## Computed band gap and electron affinity for a set of single layers that contain tellurium

The 10 single layers that contain tellurium considered here were each calculated with PBEsol, using GPAW 26.7.0, and their band gap and electron affinity are collected in the table.

```
crystal        band gap (eV)  electron affinity (eV)
Sc2Sb2Te3S3            0.810                    4.28
In2SbAsTe3Se3          0.462                    4.82
AlGaTe2                1.370                    3.60
CuTe2Br                0.942                    4.17
Sb2As2Te3S3            0.252                    4.55
Hf4TeSe3S4             0.363                    5.09
AlTe                   1.496                    3.34
CuTe2I                 0.957                    4.17
AlGa3Te4               1.112                    3.87
Al7GaTe4Se4            1.415                    3.76
```

For most pairs of crystals in the table, the one with the larger band gap has the smaller electron affinity. An exception is In2SbAsTe3Se3. Its band gap (0.462 eV) is larger than that of Sb2As2Te3S3 (0.252 eV), yet its electron affinity, 4.82 eV, is larger than the 4.55 eV of Sb2As2Te3S3.